The table below lists the density, band gap and mean nearest-neighbour distance of 8 crystals of space group Fd-3m, calculated with r2SCAN+D3(BJ)-ATM in the unnamed plane-wave code.

| crystal | density (g/cm³) | band gap (eV) | mean nearest-neighbour distance (Å) |
|---|---|---|---|
| Sn2Sb2O7 | 6.8 | 2.4 | 2.11 |
| Sn2As2O7 | 6.2 | 2.7 | 2.08 |
| Ge3N4 | 6.6 | 2.7 | 1.92 |
| Lu2Zr2O7 | 7.7 | 2.8 | 2.12 |
| Lu2Ti2O7 | 7.5 | 3.1 | 2.00 |
| Sn2Bi2O7 | 8.5 | 3.1 | 2.13 |
| Lu2Hf2O7 | 9.8 | 3.2 | 2.11 |
| Si3N4 | 4.1 | 4.1 | 1.80 |

The mean nearest-neighbour distance ranges from 1.80 Å for Si3N4 up to 2.13 Å for Sn2Bi2O7. There is a clear tendency in the table. Crystals whose mean nearest-neighbour distance is larger usually have a density that is higher. An exception is Lu2Zr2O7: its mean nearest-neighbour distance is larger than that of Lu2Hf2O7 (2.12 Å against 2.11 Å), yet its density is lower (7.7 g/cm³ against 9.8 g/cm³). A series in which one element moves down its group shows the mean nearest-neighbour distance increasing at every step: Sn2As2O7 2.08 Å, Sn2Sb2O7 2.11 Å, Sn2Bi2O7 2.13 Å.